### Net spin moments per atom of crystals of space group P-6m2

We calculated the net spin moments per atom of 9 crystals of space group P-6m2. The method was revPBE. The calculations ran in FLEUR MaX-R8.1. The structures used here come from an earlier relaxation with PBE. Unlike the other values, the mean atomic mass is fixed by the formula.

\begin{tabular}{lrr}
\hline
crystal & net moment per atom (μB) & mean atomic mass (u) \\
\hline
Ag4PtIr3 & 0.14 & 150 \\
Fe3W3Sn2 & 0.89 & 120 \\
Co3Ir & 1.35 & 92 \\
Mn2TeSe & 0.00 & 79 \\
Co5Pd3 & 1.20 & 77 \\
YMn6Ge4Sn2 & 0.94 & 73 \\
Co3Rh & 1.45 & 70 \\
AlInFe2Cu2 & 0.78 & 63 \\
MgVAsP & 0.00 & 45 \\
\hline
\end{tabular}

The net spin moment per atom does not tell us much about the mean atomic mass here. The mean net spin moment per atom is 1.33 μB for the 3 crystals that contain cobalt. It is 0.46 μB for the others. Calculations of this kind do not show whether all of these crystals can be made. Some of them exist only on paper.